### Results: transverse speed of sound, mean nearest-neighbour distance and Poisson's ratio of crystals of space group Im-3m

The values of transverse speed of sound, mean nearest-neighbour distance and Poisson's ratio shown here for 9 crystals of space group Im-3m come from MACE-MPA-0 calculations carried out in MACE 0.3.16.

```
crystal      transverse speed of sound (km/s)  mean nearest-neighbour distance (Å)  Poisson's ratio
Ba4HfNb3O12                             3.284                               2.2541           0.2900
Ta4Co7Ge6                               2.978                               2.4809           0.2834
Fe7W                                    2.970                               2.5064           0.3159
V7Cu                                    2.746                               2.5703           0.3619
Ca3Cu8                                  2.373                               2.6301           0.2857
NbMo7                                   3.292                               2.7503           0.3388
Nb3W5                                   2.714                               2.7927           0.3388
TiNb3Al12                               3.262                               2.8106           0.3309
Al12Ag3Au                               1.281                               2.8577           0.4485
```

On the whole, crystals with a larger mean nearest-neighbour distance also have a higher Poisson's ratio, though the trend is not strict. Comparing TiNb3Al12 and V7Cu shows an exception. The mean nearest-neighbour distance is larger for TiNb3Al12 (2.8106 Å) than for V7Cu (2.5703 Å). The Poisson's ratio, however, is lower for TiNb3Al12 (0.3309) than for V7Cu (0.3619). In this set, Ba4HfNb3O12 has the smallest mean nearest-neighbour distance, at 2.2541 Å, and Al12Ag3Au the largest mean nearest-neighbour distance, at 2.8577 Å.